### Calculated work function and density of states near the Fermi level of films with (110) faces that contain carbon

The work function and density of states near the Fermi level of 7 films with (110) faces that contain carbon were calculated with r2SCAN in GPAW, and the results are collected in the following table. The calculations were performed on structures relaxed beforehand with PBEsol.

```
crystal	crystal structure	film	work function (eV)	DOS within 0.2 eV of the Fermi level (states/eV per atom)
Si2C(110)	Imma	11.3 Å	4.8	0.205
NbC(110)	zinc blende	6.8 Å	3.9	0.227
TaC(110)	–	8 Å, Ta at the surface	4.2	0.267
Ta3Nb2C5(110)	–	8 Å, Nb at the surface	4.0	0.293
HfTiCN(110)	P4/mmm	4.5 Å	2.6	0.310
Nb3WC4(110)	–	13 Å, W at the surface	4.7	0.358
Co2C(110)	Pnnm	12.2 Å	4.4	1.073
```

No crystal in the table exceeds the density of states near the Fermi level of Co2C(110) (1.073 states/eV per atom), and none falls below that of Si2C(110) (0.205 states/eV per atom). Neither a rising nor a falling trend of the work function with the density of states near the Fermi level can be identified in these data.